Table of maximum gap near the Fermi level and defect formation energy for gallium vacancies

The table below gives the maximum gap near the Fermi level and defect formation energy of 9 gallium vacancies, calculated with LDA in Quantum ESPRESSO.

| crystal | crystal structure | defect | max. gap near the Fermi level (eV) | defect formation energy (eV) |
|---|---|---|---|---|
| Mg2AlGa3O8 | Imm2 | Ga vacancy (4-fold site), cell of 27 atoms | 3.02 | 10.67 |
| GaN | zinc blende | Ga vacancy, cell of 31 atoms | 1.62 | 6.40 |
| GaAlP2 | P-4m2 | Ga vacancy, cell of 31 atoms | 1.15 | 4.47 |
| ScZnGaO4 | R3m | Ga vacancy, cell of 27 atoms | 2.81 | 8.96 |
| Ga2O3 | R-3c | Ga vacancy, cell of 39 atoms | 2.92 | 9.90 |
| MgGaInO4 | R3m | Ga vacancy, cell of 27 atoms | 2.09 | 9.72 |
| Ga3PO7 | R3m | Ga vacancy, cell of 32 atoms | 3.32 | 10.92 |
| AlGa2In2N5 | R3m | Ga vacancy (site 2 of 2), cell of 39 atoms | 0.94 | 5.03 |
| BeGaAgS3 | P-1 | Ga vacancy, cell of 35 atoms | 0.97 | 3.29 |

You will see that maximum gap near the Fermi level and defect formation energy tend to rise together: where the maximum gap near the Fermi level is larger, the defect formation energy is mostly higher as well. The tendency does not hold everywhere. Take the Ga vacancy in GaAlP2 and the Ga vacancy in AlGa2In2N5: the Ga vacancy in GaAlP2 has the larger maximum gap near the Fermi level, 1.15 eV against 0.94 eV, but its defect formation energy of 4.47 eV is lower than the 5.03 eV of the Ga vacancy in AlGa2In2N5. Of all the crystals listed, the Ga vacancy in Ga3PO7 has the highest defect formation energy (10.92 eV) and the Ga vacancy in BeGaAgS3 the lowest (3.29 eV). We consider only neutral defects, with energies given for exchange of atoms with the pure elements.